Calculated change in volume per atom and distance to the site's neighbours of point defects in crystals that contain gallium

Below are 10 point defects in crystals that contain gallium with their change in volume per atom and distance to the site's neighbours, as calculated using SevenNet with SevenNet-l3i5.

| crystal | crystal structure | defect | change in volume (%) | mean distance to neighbours (Å) |
|---|---|---|---|---|
| ThGa2 | I4_1/amd | 25% In, +1.6% biaxial strain in the (001) plane | 5.46 | 2.6039 |
| GaCuTe2 | R-3m | Pb-doped, cell of 28 atoms | 5.11 | 3.1087 |
| GaIn2N3 | P3m1 | 25% Pb | 2.96 | 2.2798 |
| GaMo2C | P6_3/mmc | 6.25% W | 0.05 | 2.1073 |
| GaInSb2 | P-4m2 | Al-doped, cell of 32 atoms | 0.05 | 2.7062 |
| GaN | wurtzite | Co-doped, cell of 36 atoms | 0.04 | 1.9862 |
| GaAgTe2 | I-42d | Zn-doped, cell of 32 atoms | -0.26 | 2.6575 |
| AlGa2Sb3 | Cm | Zn-doped, cell of 24 atoms | -0.29 | 2.6636 |
| Ga2TeS2 | I4_1md | 12.5% As | -0.46 | 2.3975 |
| Al2GaInSbAs3 | P1 | 16.7% Ge | -0.85 | 2.5016 |

At the top of the change in volume per atom range sits ThGa2 with 25% In with 5.46 %. At the bottom is Al2GaInSbAs3 with 16.7% Ge with -0.85 %. Sorting by distance to the site's neighbours does not bring the changes in volume per atom into any recognisable pattern.